**Calculated band gap and formation energy of crystals of space group Amm2**

The table lists the band gap and formation energy of 9 crystals of space group Amm2, calculated with PBE+D3(BJ) in GPAW 26.7.0.

```
crystal,band gap (eV),formation energy (eV/atom)
MoSiN2F4,2.39,-1.818
ScB5N6,1.04,-0.795
InB5N6,0.55,-0.524
VInAs2Cl2,0.00,-0.435
Zn5CdSe6,0.45,-0.325
AlGa3Sb2P2,0.31,-0.210
Ag2PH2Cl,0.00,0.083
B2AsN,0.00,0.109
AlBSb2,0.00,0.658
```

Averaged over the 4 crystals that contain nitrogen, the band gap is 1.00 eV. Averaged over the others, it is 0.15 eV. In most cases, a crystal whose band gap is larger has a lower formation energy. An exception: AlGa3Sb2P2, with a larger band gap than VInAs2Cl2 (0.31 eV against 0.00 eV), has a formation energy of -0.210 eV/atom, which is higher than the -0.435 eV/atom of VInAs2Cl2.

PBE+D3(BJ) tends to give band gaps below the measured ones.